We computed ionisation energy, electron affinity and band gap with HSE06@PBE in GPAW for 9 films with (10-10) faces, and the table gives the results. The geometries come from an earlier relaxation with PBE.

```
crystal               crystal structure             film  ionisation energy (eV)  electron affinity (eV)  band gap (eV)
NaS(10-10)                        P-62m            4.4 Å                    4.19                   1.938          2.254
CsInI2(10-10)                     P-3m1           13.4 Å                    5.59                   2.475          3.120
SiSn(10-10)                    wurtzite  3.7 Å, H-capped                    5.30                   3.176          2.120
LiZnSb(10-10)                    P6_3mc           15.5 Å                    4.52                   3.711          0.805
AlGa2In3As3P3(10-10)               P31m           12.3 Å                    5.31                   3.712          1.600
CdTe(10-10)                    wurtzite            8.1 Å                    5.77                   3.768          2.002
InP(10-10)                     wurtzite            7.3 Å                    5.61                   3.863          1.743
HgTe(10-10)                      P3_221            5.5 Å                    4.76                   3.893          0.863
GaAs(10-10)                    wurtzite           14.1 Å                    5.24                   3.993          1.243
```

For the electron affinity, the extremes are GaAs(10-10) (3.993 eV) and NaS(10-10) (1.938 eV). There is a clear tendency in the table for a larger band gap to come with a smaller electron affinity. The tendency does not hold for InP(10-10) compared with LiZnSb(10-10). Although the band gap of InP(10-10) is larger, at 1.743 eV against 0.805 eV, its electron affinity of 3.863 eV is larger than the 3.711 eV of LiZnSb(10-10).